The table below lists the minimum direct gap, mean nearest-neighbour distance and density of 12 crystals with the cubic perovskite structure, which I calculated with r2SCAN in VASP. The mean atomic mass in the table is not a calculated result. It follows from the formula.

| crystal | minimum direct gap (eV) | mean nearest-neighbour distance (Å) | mean atomic mass (u) | density (g/cm³) |
|---|---|---|---|---|
| YGaO3 | 4.0 | 2.06 | 41.3 | 6.2 |
| NaZnF3 | 6.4 | 2.16 | 29.1 | 3.8 |
| KMgH3 | 5.3 | 2.16 | 13.3 | 1.7 |
| NaCaF3 | 6.0 | 2.38 | 24.0 | 2.4 |
| BaAgF3 | 2.4 | 2.44 | 60.4 | 5.5 |
| CsCaF3 | 8.0 | 2.45 | 46.0 | 4.1 |
| LiCdCl3 | 3.4 | 2.80 | 45.1 | 2.7 |
| RbGeBr3 | 0.6 | 2.97 | 79.6 | 4.0 |
| RbPbCl3 | 2.5 | 3.06 | 79.8 | 3.7 |
| RbSnBr3 | 0.6 | 3.15 | 88.8 | 3.8 |
| RbPbBr3 | 2.0 | 3.20 | 106.5 | 4.3 |
| KCaI3 | 4.2 | 3.33 | 92.0 | 3.3 |

Sorting by mean nearest-neighbour distance roughly sorts by mean atomic mass too, since larger mean nearest-neighbour distances tend to come with higher mean atomic masses. An exception is NaCaF3: its mean nearest-neighbour distance is larger than that of YGaO3 (2.38 Å against 2.06 Å), yet its mean atomic mass is lower (24.0 u against 41.3 u).

I get the largest mean nearest-neighbour distance for KCaI3, at 3.33 Å, and the smallest mean nearest-neighbour distance for YGaO3, at 2.06 Å. In the series RbGeBr3 2.97 Å, RbSnBr3 3.15 Å, RbPbBr3 3.20 Å, where one element is replaced by the next one down its group, the mean nearest-neighbour distance increases each time.